## Table of density of states near the Fermi level and net spin moment per atom for crystals of space group P2/m

For 7 crystals of space group P2/m I calculated the density of states near the Fermi level and net spin moment per atom with LDA, using FLEUR MaX-R8.1, and collected the results below. All structures come from an earlier relaxation with PBE+D3(BJ).

```
crystal    DOS within 0.2 eV of the Fermi level (states/eV per atom)  net moment per atom (μB)
VPtTe4                                                          0.66                     0.245
VPtTe2Se2                                                       0.52                     0.211
HfVS4                                                           0.59                     0.136
VSnS4                                                           0.51                     0.089
VInTe4                                                          0.78                     0.000
VInSe4                                                          0.59                     0.000
VGaSe2S2                                                        0.58                     0.000
```

With density of states near the Fermi level values of 0.59 states/eV per atom and 0.58 states/eV per atom, HfVS4 and VGaSe2S2 are almost level. Their net spin moment per atom is not, at 0.136 μB for HfVS4 and 0.000 μB for VGaSe2S2. There is no clear trend linking net spin moment per atom to density of states near the Fermi level among these crystals. The 3 crystals that contain tellurium have a mean net spin moment per atom of 0.152 μB, the others one of 0.056 μB.